### Point defects in crystals that contain sulfur: calculated density of states near the Fermi level and distance to the site's neighbours

For 10 point defects in crystals that contain sulfur, the density of states near the Fermi level and distance to the site's neighbours given in the table were obtained from PBE calculations performed with CP2K 2026.2.

| crystal | crystal structure | defect | DOS within 0.4 eV of the Fermi level (states/eV per atom) | mean distance to neighbours (Å) |
|---|---|---|---|---|
| NbWS4 | – | 12.5% P, sheet | 0.54 | 2.44 |
| NbSeS | – | 25% Bi, sheet | 0.43 | 2.83 |
| Hf2Te3S3 | – | 8.33% Se, sheet | 0.21 | 2.78 |
| ReMoTe2S2 | Imm2 | In-doped, cell of 24 atoms | 0.41 | 2.68 |
| MoSnS4 | – | 16.7% Ta, sheet | 0.40 | 2.48 |
| ScS | Immm | 12.5% Zr, −0.75% biaxial strain in the (110) plane | 0.52 | 2.60 |
| FeS | – | 5.56% Au, sheet | 0.56 | 2.45 |
| NbMoS4 | – | 25% Bi, sheet | 0.36 | 2.72 |
| TaS2 | – | 14.3% In, sheet | 0.37 | 2.60 |
| Ti2CuS4 | spinel | Al-doped, cell of 28 atoms | 0.58 | 2.27 |

A lower density of states near the Fermi level is mostly found in crystals whose distance to the site's neighbours is larger. This trend does not hold for every pair, however. Of NbSeS with 25% Bi and TaS2 with 14.3% In, NbSeS with 25% Bi has the larger distance to the site's neighbours (2.83 Å against 2.60 Å), yet its density of states near the Fermi level (0.43 states/eV per atom) is higher than that of TaS2 with 14.3% In (0.37 states/eV per atom).